### Table of distance to the site's neighbours and substitution energy for point defects in crystals that contain tantalum

Listed here are 8 point defects in crystals that contain tantalum with their distance to the site's neighbours and substitution energy, all calculated with PET-OMAD-S using UPET.

```json
[
  {"crystal": "TaNbCr4", "crystal structure": "F-43m", "defect": "Hf-doped, cell of 24 atoms", "mean distance to neighbours (Å)": 2.9036, "substitution energy (eV)": 0.1},
  {"crystal": "ZrTaC2", "crystal structure": "R-3m", "defect": "N-doped, cell of 28 atoms", "mean distance to neighbours (Å)": 2.2925, "substitution energy (eV)": -1.6},
  {"crystal": "TaNbC2", "crystal structure": "P-6m2", "defect": "Bi-doped, cell of 32 atoms", "mean distance to neighbours (Å)": 2.3319, "substitution energy (eV)": 6.6},
  {"crystal": "Hf2Ta2NbC5", "crystal structure": "R3m", "defect": "Sc-doped, cell of 30 atoms", "mean distance to neighbours (Å)": 2.2714, "substitution energy (eV)": -0.4},
  {"crystal": "Ta3NbC4", "crystal structure": "Cmmm", "defect": "Cl-doped, cell of 32 atoms", "mean distance to neighbours (Å)": 2.4978, "substitution energy (eV)": 2.3},
  {"crystal": "Ta2C", "crystal structure": "CdI2 type", "defect": "W-doped, cell of 27 atoms", "mean distance to neighbours (Å)": 2.1511, "substitution energy (eV)": 0.8},
  {"crystal": "TaNbO5", "crystal structure": "P2/m", "defect": "W-doped, cell of 28 atoms", "mean distance to neighbours (Å)": 1.9316, "substitution energy (eV)": 1.8},
  {"crystal": "TaS2", "crystal structure": "–", "defect": "Sc-doped, sheet, cell of 36 atoms", "mean distance to neighbours (Å)": 2.6344, "substitution energy (eV)": -1.0}
]
```

Within this set of crystals, the distance to the site's neighbours cannot be read off from the substitution energy. Of the crystals listed, 5 contain niobium. Their mean substitution energy is 2.1 eV, compared with -0.6 eV for the others.